**Debye temperature and maximum zone-centre phonon frequency without LO shift for a set of crystals of space group Pm-3m**

The table lists the Debye temperature and maximum zone-centre phonon frequency without LO shift of 10 crystals of space group Pm-3m, calculated with SevenNet-l3i5 in SevenNet.

\begin{tabular}{lrr}
\hline
crystal & elastic Debye temperature (K) & max. phonon at Γ, no LO shift (cm⁻¹) \\
\hline
La3InO & 181 & 261 \\
VCo3N & 441 & 586 \\
Nb4CN3 & 499 & 499 \\
ZrHf3N4 & 461 & 523 \\
MgZn3Se4 & 292 & 213 \\
ZnCu3O4 & 417 & 459 \\
MgSc3O & 433 & 303 \\
Hf3CrN4 & 420 & 449 \\
VAl3N & 398 & 467 \\
Sr3MgO & 244 & 168 \\
\hline
\end{tabular}

Crystals with a higher maximum zone-centre phonon frequency without LO shift tend to have a higher Debye temperature as well, though not without exception. An exception can be seen in VAl3N and MgSc3O. With a maximum zone-centre phonon frequency without LO shift of 467 cm⁻¹ against 303 cm⁻¹, VAl3N has the higher maximum zone-centre phonon frequency without LO shift, and still its Debye temperature is lower: 398 K against 433 K for MgSc3O. The 5 crystals that contain nitrogen have a mean Debye temperature of 444 K. For the others, the mean is 313 K.